For 16 films that contain palladium I computed the surface energy and maximum atomic spin moment with PBE in the unnamed plane-wave code. The table gives the results.

```
crystal	crystal structure	film	surface energy (J/m²)	max. spin moment of an atom (μB)
Fe3CoNiPd(010)	Amm2	5.6 Å	2.12	3.053
Fe2PdPt(110)	Pmmm	4.4 Å	1.64	3.048
GdPd2P2(100)	I4/mmm	8.2 Å	1.13	6.923
FePd(10-10)	R-3m	3.9 Å	1.61	3.217
CoNi2Pd(010)	C2/m	7.8 Å	1.95	2.040
NiPd5(10-10)	P-3m1	4.8 Å	1.55	0.959
Ni2PdPt(110)	Pmmm	8.7 Å	1.60	0.875
CoPd(100)	C2/m	8.7 Å	1.54	2.025
GdPdRuSi2(100)	I-4m2	6.1 Å	1.75	6.964
Ni2Pd(11-20)	P-3m1	6.6 Å	1.77	0.850
MnZnPd4(010)	P2_1/m	4.1 Å	1.39	4.069
Ni4Pd(10-11)	R-3m	4.5 Å	1.95	0.876
MnCo2Pd(110)	P4mm	7.8 Å	1.85	3.957
NiPd(10-11)	R-3m	9.3 Å	1.50	0.875
Fe2CoPd(110)	P4/mmm	7.8 Å	1.99	2.980
FeCoPd2(110)	Pmmm	4.4 Å	1.55	3.114
```

I find no clear link between the surface energy and the maximum atomic spin moment in this set. For GdPdRuSi2(100) the surface energy is 1.75 J/m² and the maximum atomic spin moment 6.964 μB. For Ni2Pd(11-20) the surface energy is similar at 1.77 J/m², but the maximum atomic spin moment is clearly different at 0.850 μB. The maximum atomic spin moment ranges from 0.850 μB for Ni2Pd(11-20) to 6.964 μB for GdPdRuSi2(100).